### Data set of crystals of space group P2/m that contain sulfur: net spin moments per atom

For 8 crystals of space group P2/m that contain sulfur we calculated the net spin moments per atom with r2SCAN+rVV10, using VASP, and collected the results in the table below. The structures used here are not relaxed with the same method. They were relaxed earlier with PBE+D3(BJ). No calculation went into the mean atomic mass. It is derived from the formula of each crystal. Keep in mind that these calculations say nothing about whether each crystal can be made. Some have never been made and exist only on paper.

| crystal | net moment per atom (μB) | mean atomic mass (u) |
|---|---|---|
| Pt3ReSe2S6 | 0.20 | 93 |
| VPtSe2S2 | 0.21 | 78 |
| Hf3VS8 | 0.08 | 70 |
| VPtS4 | 0.19 | 62 |
| HfVS4 | 0.17 | 60 |
| VGaSe2S2 | 0.10 | 57 |
| VSn3S8 | 0.08 | 55 |
| Zr3VS8 | 0.08 | 48 |

The 3 crystals that contain platinum have a mean net spin moment per atom of 0.20 μB. The others have a mean of 0.10 μB. Across the table, a higher mean atomic mass tends to go with a larger net spin moment per atom. Compare Hf3VS8 with HfVS4. Although Hf3VS8 has the higher mean atomic mass (70 u, against 60 u), its net spin moment per atom of 0.08 μB is smaller than the 0.17 μB of HfVS4.